## Crystals that contain oxygen: formation energy and density of states near the Fermi level

To get a feel for how such data can be read, we start from a table of 7 crystals that contain oxygen. Their formation energy and density of states near the Fermi level were calculated with PBEsol in GPAW 26.7.0. We should keep in mind that the mean atomic mass is fixed by the formula and is therefore not a calculated result.

| crystal | formation energy (eV/atom) | DOS within 0.2 eV of the Fermi level (states/eV per atom) | mean atomic mass (u) |
|---|---|---|---|
| HfTa2O6 (I4/mmm) | −2.750 | 0.969 | 70.7 |
| CaPtO2 (R-3m) | −1.426 | 1.562 | 66.8 |
| TaNbO4 (Cmmm) | −2.634 | 0.479 | 56.3 |
| HfNbO4 (Cmmm) | −2.994 | 0.486 | 55.9 |
| K2WSnO6 (P4/mmm) | −1.976 | 0.085 | 47.7 |
| La2AlCoO6 (P4/mmm) | −2.823 | 0.336 | 46.0 |
| MnZnO2 (P3m1) | −1.258 | 0.111 | 38.1 |

The mean atomic mass and the density of states near the Fermi level generally go up together here: where the mean atomic mass is higher, the density of states near the Fermi level is usually higher too. Not every pair follows the trend, however. HfTa2O6 has a higher mean atomic mass than CaPtO2, with 70.7 u compared with 66.8 u, but its density of states near the Fermi level of 0.969 states/eV per atom is lower than the 1.562 states/eV per atom of CaPtO2. If we sort the table by density of states near the Fermi level, CaPtO2 comes out on top with 1.562 states/eV per atom, and K2WSnO6 sits at the bottom with 0.085 states/eV per atom.